Band gap and formation energy computed for a set of crystals of space group Immm that contain selenium

The table lists the band gap and formation energy of 8 crystals of space group Immm that contain selenium, calculated with r2SCAN in the unnamed code.

```
crystal     band gap (eV)  formation energy (eV/atom)
Y2Se3                1.71                      −2.201
NaLiCu2Se2           1.22                      −0.622
Al2Se3               0.70                      −0.834
Pb3Se2S              0.66                      −0.680
MgPb2TeSe2           0.55                      −0.793
Zr4HfSe10            0.00                      −1.195
ZnPb2TeSe2           0.00                      −0.481
NbPSe                0.00                      −0.833
```

In these results, band gap and formation energy did not appear to be related in any clear way.